The table below lists the mean nearest-neighbour distance and formation energy of 10 crystals of space group R3m, as calculated with PBEsol in SIESTA.

```json
[
  {"crystal": "MgGaInO4", "mean nearest-neighbour distance (Å)": 2.00, "formation energy (eV/atom)": -2.102},
  {"crystal": "ScInCdO4", "mean nearest-neighbour distance (Å)": 2.11, "formation energy (eV/atom)": -2.279},
  {"crystal": "MgRuP2", "mean nearest-neighbour distance (Å)": 2.31, "formation energy (eV/atom)": -0.015},
  {"crystal": "HfTaSiC", "mean nearest-neighbour distance (Å)": 2.33, "formation energy (eV/atom)": -0.626},
  {"crystal": "CoSnSb2", "mean nearest-neighbour distance (Å)": 2.53, "formation energy (eV/atom)": 0.399},
  {"crystal": "Al2In2BiAs3", "mean nearest-neighbour distance (Å)": 2.58, "formation energy (eV/atom)": -0.164},
  {"crystal": "GaAg3Pd3Sb", "mean nearest-neighbour distance (Å)": 2.69, "formation energy (eV/atom)": -0.131},
  {"crystal": "Ta4W3", "mean nearest-neighbour distance (Å)": 2.75, "formation energy (eV/atom)": 0.331},
  {"crystal": "GaAg3Au3Sb", "mean nearest-neighbour distance (Å)": 2.79, "formation energy (eV/atom)": 0.008},
  {"crystal": "Bi7As", "mean nearest-neighbour distance (Å)": 2.97, "formation energy (eV/atom)": 0.028}
]
```

There is a tendency for mean nearest-neighbour distance and formation energy to go together: a larger mean nearest-neighbour distance generally comes with a higher formation energy. An exception is GaAg3Au3Sb: its mean nearest-neighbour distance is larger than that of CoSnSb2 (2.79 Å against 2.53 Å), yet its formation energy is lower (0.008 eV/atom against 0.399 eV/atom).